Calculations with PET-OMat-S in UPET provide the transverse speed of sound and maximum zone-centre phonon frequency without LO shift of the 14 crystals of space group Pm shown in the table below. Of the quantities listed, only the mean atomic mass is independent of the calculations, since it is fixed by the formula.

```
crystal        transverse speed of sound (km/s)  max. phonon at Γ, no LO shift (cm⁻¹)  mean atomic mass (u)
Ni2PtIrSi2Ge2                             2.573                                 373.8                  88.3
Co4Si3Ge                                  3.549                                 401.6                  49.1
HfTiNb2Si4                                3.896                                 439.8                  65.6
Ti2Co3PtSi2                               2.192                                 353.4                  65.5
Fe3Ni5PdPt3                               2.571                                 243.2                  96.1
Pd2PtRuSi4                                2.611                                 399.3                  77.7
CrMo3CN3                                  4.643                                 672.9                  49.2
MnAl5Co2PtIr                              3.044                                 395.8                  69.5
Co3Ni5Si3Ge                               3.106                                 386.8                  52.3
Y3Sc4GaN8                                 4.227                                 636.3                  39.3
AlGa2AuP4                                 2.377                                 419.4                  60.9
ZnAl2SnN4                                 4.205                                 713.2                  36.8
B4Sb2AsP                                  4.354                                 725.0                  49.1
Ta3NiSi4                                  2.543                                 455.5                  89.2
```

Crystals with a higher maximum zone-centre phonon frequency without LO shift tend, on the whole, to have a higher transverse speed of sound as well. Ta3NiSi4 departs from this trend. Its maximum zone-centre phonon frequency without LO shift is higher than that of Co3Ni5Si3Ge (455.5 cm⁻¹ against 386.8 cm⁻¹), yet its transverse speed of sound is lower (2.543 km/s against 3.106 km/s). The maximum zone-centre phonon frequency without LO shift ranges from 243.2 cm⁻¹ for Fe3Ni5PdPt3 to 725.0 cm⁻¹ for B4Sb2AsP. These calculations leave open whether each crystal can be prepared. Some of the structures considered are known only on paper.